Calculated minimum direct gaps of crystals of two elements

For 6 crystals of two elements, the minimum direct gaps were calculated with G0W0@PBEsol, using VASP 6.6.1. The results are collected in the following table. All structures used here had first been relaxed with PBE. The mean atomic mass was not a result of the calculations. It followed directly from the formula.

```
crystal    structure  minimum direct gap (eV)  mean atomic mass (u)
MgH2            Pbcn                     5.61                  8.77
SiC7           P-43m                     3.96                 14.02
ScF3       ReO3 type                    11.30                 25.49
GaP         wurtzite                     1.99                 50.35
GaP      zinc blende                     2.41                 50.35
WO3        ReO3 type                     2.26                 57.96
```

The minimum direct gap ranged from 1.99 eV for GaP (wurtzite) to 11.30 eV for ScF3. As a tendency, the mean atomic mass decreased across the table as the minimum direct gap increased. This did not hold for ScF3 and MgH2. The minimum direct gap of ScF3 was larger (11.30 eV against 5.61 eV), while its mean atomic mass was higher (25.49 u against 8.77 u).